Computed values for point defects in crystals that contain gallium: distance to the site's neighbours and change in volume per atom

The table below lists the distance to the site's neighbours and change in volume per atom of 13 point defects in crystals that contain gallium, all calculated with PBE+D3(BJ) in Quantum ESPRESSO.

```
crystal,crystal structure,defect,mean distance to neighbours (Å),change in volume (%)
GaSe,P-6m2,25% Ge,2.5365,3.25
GaInSeS,P3m1,25% Sb,2.7599,2.85
Ga2In2TeSe3,P3m1,25% Ge,2.5819,1.27
GaTlTeSe,P-6m2,"Sn-doped, cell of 32 atoms",2.8095,1.23
Ga6In2Se5S3,P3m1,16.7% Cd,2.6235,0.61
Ga3InSe2S2,P3m1,25% Br,2.7597,0.42
GaIn3Se2S2,P3m1,"12.5% Cl, −3% biaxial strain in the (0001) plane",2.5890,0.32
GaIn3Te2Se2,P3m1,"As-doped, cell of 32 atoms",2.5230,-1.23
GaInS2,P-6m2,"Cd-doped, cell of 32 atoms",2.5761,-1.25
GaBPN,P-6m2,"S-doped, cell of 36 atoms",2.2321,-1.39
Ga4TeSe2S,P3m1,12.5% P,2.3360,-1.81
GaIn3Se3S,P3m1,"C-doped, cell of 32 atoms",2.0083,-1.91
GaInSe2,P-6m2,"Zn-doped, cell of 32 atoms",2.4968,-2.42
```

The values of change in volume per atom span the interval between Zn-doped GaInSe2, at −2.42 %, and GaSe with 25% Ge, at 3.25 %. In general, the change in volume per atom is larger where the distance to the site's neighbours is larger, with some exceptions. Not every pair follows this rule. With 2.7597 Å against 2.5365 Å, Ga3InSe2S2 with 25% Br has a larger distance to the site's neighbours than GaSe with 25% Ge, but its change in volume per atom is smaller: 0.42 % compared with 3.25 %. A similar distance to the site's neighbours does not guarantee a similar change in volume per atom. For Ga2In2TeSe3 with 25% Ge the two values are 2.5819 Å and 1.27 %, and for Cd-doped GaInS2 they are 2.5761 Å and −1.25 %.